## Crystals that contain nitrogen and their maximum zone-centre phonon frequency without LO shift, Debye temperature and bulk modulus

Below are 10 crystals that contain nitrogen. We calculated their maximum zone-centre phonon frequency without LO shift, Debye temperature and bulk modulus with MACE-MPA-0, using MACE 0.3.16.

```
crystal,structure,"max. phonon at Γ, no LO shift (cm⁻¹)",elastic Debye temperature (K),bulk modulus (GPa)
AlGa3In4N8,P3m1,691.8,441,125.8
Nb3CrN4,C2/m,486.1,512,259.7
HfNbCN,P3m1,615.2,557,269.4
Hf4Ru2BN,P-3m1,436.8,277,144.8
YSc2InN4,I-4m2,491.5,657,182.0
Ti2Ta4N3,C2/m,572.2,426,275.3
Ti2TaN3,Cm,551.8,624,316.4
La2PN,P4/mmm,245.4,348,85.5
ZrTaSiN,R3m,343.2,295,129.1
TiMoN2,Pmm2,550.2,703,376.9
```

Compare the bulk modulus and Debye temperature columns. Mostly, where the bulk modulus is higher, the Debye temperature is higher too. Take Ti2Ta4N3 and YSc2InN4. The bulk modulus of Ti2Ta4N3 is higher (275.3 GPa vs. 182.0 GPa), but its Debye temperature is lower (426 K vs. 657 K). This goes against the trend. Likewise, Hf4Ru2BN does not follow the trend when set against AlGa3In4N8. Its bulk modulus is higher (144.8 GPa versus 125.8 GPa). But its Debye temperature is lower (277 K versus 441 K).